### Crystals of space group P2_1/m that contain sulfur: lattice parameter c, band gap and lattice parameter b

The following values of lattice parameter c, band gap and lattice parameter b were obtained by calculation for 7 crystals of space group P2_1/m that contain sulfur. All calculations used rev-vdW-DF2 as implemented in CP2K.

```
crystal,c (Å),band gap (eV),b (Å)
GeSnSeS,11.4690,0.77,4.026
PtSnSe2S2,11.2873,0.29,3.755
HfS3,8.8930,1.16,3.573
TiS3,8.7687,0.25,3.391
WMoSe3S,13.0207,0.86,3.283
Mo2SeS3,12.6479,0.80,3.221
ReMoS4,12.1022,0.00,3.168
```

Among these crystals the band gap is largest for HfS3 (1.16 eV) and smallest for ReMoS4 (0.00 eV). Within this set, the lattice parameter c gives no clear indication of the band gap. With a lattice parameter c of 8.8930 Å, HfS3 is close to TiS3 (8.7687 Å). The band gap of the two is nonetheless quite different, 1.16 eV for HfS3 and 0.25 eV for TiS3.